For 6 crystals of two elements, we collect here the density of states near the Fermi level and Fermi velocity as calculated with revPBE using Quantum ESPRESSO 7.5. All calculations start from structures that had already been relaxed with PBE. The mean atomic mass is included for reference. It follows from the formula and is not an outcome of the calculations.

| crystal | structure | DOS within 0.2 eV of the Fermi level (states/eV per atom) | mean Fermi velocity (×10⁵ m/s) | mean atomic mass (u) |
|---|---|---|---|---|
| AlNi | CsCl type | 0.42 | 7.27 | 42.8 |
| In2Pt | antifluorite | 0.40 | 11.04 | 141.6 |
| Ag3Ge | Cu3Au type | 0.34 | 10.05 | 99.1 |
| NiSi2 | fluorite | 0.30 | 6.91 | 38.3 |
| NbN | wurtzite | 0.30 | 3.25 | 53.5 |
| NbN | NiAs type | 0.20 | 4.47 | 53.5 |

The density of states near the Fermi level and the Fermi velocity tend to rise together, with a higher density of states near the Fermi level generally accompanied by a higher Fermi velocity. Still, there are departures from the trend, such as AlNi and In2Pt. Here AlNi has the higher density of states near the Fermi level, at 0.42 states/eV per atom against 0.40 states/eV per atom, while its Fermi velocity is lower, at 7.27 ×10⁵ m/s against 11.04 ×10⁵ m/s. At one end of the range sits AlNi, with a density of states near the Fermi level of 0.42 states/eV per atom. At the other end is NbN (NiAs type), with 0.20 states/eV per atom.